Calculations with RPBE in SIESTA gave the density of states near the Fermi level and work function for 14 films that contain ruthenium, which are tabulated below. Prior to these calculations, the structures were relaxed with PBEsol.

| crystal | crystal structure | film | DOS within 0.2 eV of the Fermi level (states/eV per atom) | work function (eV) |
|---|---|---|---|---|
| Sr2NbRuO6(100) | I4/m | 11.1 Å | 0.303 | 3.546 |
| CoRuSi2(110) | P4/mmm | 8.1 Å | 0.392 | 4.470 |
| RuO2(001) | Pa-3 | 7.2 Å | 0.515 | 4.747 |
| NiRuSi2(110) | P4/mmm | 8.2 Å | 0.554 | 4.468 |
| RuWO4(100) | Cmmm | 13.5 Å | 0.575 | 5.459 |
| AgIrRu(0001) | – | 13 Å, Ag at the surface | 0.765 | 4.606 |
| TiNbRu2(110) | P4/mmm | 6.5 Å | 0.775 | 4.053 |
| IrRu2(0001) | – | 13 Å, Ru at the surface | 1.166 | 4.805 |
| FeIrRu(0001) | – | 13 Å, Fe at the surface | 1.202 | 4.279 |
| CoIrRu(0001) | – | 13 Å, Co at the surface | 1.261 | 4.437 |
| Rh4Ru(311) | – | 11 Å, Ru at the surface | 1.556 | 4.293 |
| CoNiRu(001) | P2_1/m | 12.3 Å | 1.615 | 4.854 |
| Ru3Sb(111) | Cu3Au type | 4.5 Å | 1.630 | 4.015 |
| NiRu(110) | P4/mmm | 7.2 Å | 1.718 | 4.553 |

Within this set of crystals, the density of states near the Fermi level showed no clear dependence on the work function. Of the crystals listed, NiRu(110) had the highest density of states near the Fermi level (1.718 states/eV per atom) and Sr2NbRuO6(100) the lowest (0.303 states/eV per atom).